The density and minimum direct gap of 11 crystals of space group Pmm2 were calculated with LDA, using CP2K, and are collected in the table.

| crystal | density (g/cm³) | minimum direct gap (eV) |
|---|---|---|
| Al3InAs4 | 4.38 | 1.28 |
| MgCdSeS | 4.11 | 1.44 |
| Al2GaBN4 | 4.30 | 3.00 |
| Al3GaAs3P | 3.89 | 1.44 |
| Mg4Te3Se | 3.72 | 1.90 |
| MgZnI2Br2 | 4.38 | 2.25 |
| In4AsP3 | 5.10 | 0.24 |
| AlGaIn2N4 | 6.26 | 0.87 |
| Ga4SbAs2P | 5.29 | 0.26 |
| MgZnPI | 3.83 | 1.90 |
| AlB7N8 | 2.36 | 2.68 |

- Crystals with a higher density mostly have a smaller minimum direct gap.
- Compare Al2GaBN4 with Mg4Te3Se: the density is 4.30 g/cm³ and 3.72 g/cm³ respectively, so Al2GaBN4 has the higher density, yet its minimum direct gap is larger (3.00 eV against 1.90 eV).
- A similar density need not mean a similar minimum direct gap: Al3InAs4 and Al2GaBN4 have densities of 4.38 g/cm³ and 4.30 g/cm³ but minimum direct gaps of 1.28 eV and 3.00 eV.

Volumes from LDA tend to be slightly smaller than measured ones, which makes the densities slightly too high. Whether each of these crystals can be made is not something such calculations reveal, and some are known only on paper.